The defect formation energy and maximum atomic spin moment below were calculated for 7 point defects in crystals that contain germanium with PBEsol, using VASP.

| crystal | crystal structure | defect | defect formation energy (eV) | max. spin moment of an atom (μB) |
|---|---|---|---|---|
| Ti2Pt2SiGe | P-4m2 | Pt-on-Ge antisite, −0.75% biaxial strain in the (001) plane, cell of 48 atoms | 2.51 | 0.2 |
| HfSi2Ge2SnN8 | P1 | Si vacancy (site 2 of 2), cell of 27 atoms | 9.33 | 0.5 |
| Si2GeN4 | P2_1/m | N interstitial, cell of 29 atoms | 4.80 | 0.5 |
| Ge5SnN8 | Pm | Ge vacancy (site 4 of 5), cell of 27 atoms | 9.26 | 0.6 |
| Ge2SiN4 | P2_1/m | Si vacancy, cell of 27 atoms | 11.80 | 0.7 |
| HfGeO4 | Cmmm | Ge vacancy, cell of 23 atoms | 10.97 | 0.8 |
| FeCo2Ge | Heusler | Ge vacancy, cell of 31 atoms | 2.07 | 2.8 |

The highest defect formation energy belongs to the Si vacancy in Ge2SiN4 (11.80 eV), the lowest to the Ge vacancy in FeCo2Ge (2.07 eV). The defect formation energy does not follow the maximum atomic spin moment in any clear way. The 4 crystals that contain nitrogen have a mean defect formation energy of 8.80 eV. The others average 5.18 eV.

All defects are neutral, with energies referring to atoms exchanged with the pure elements.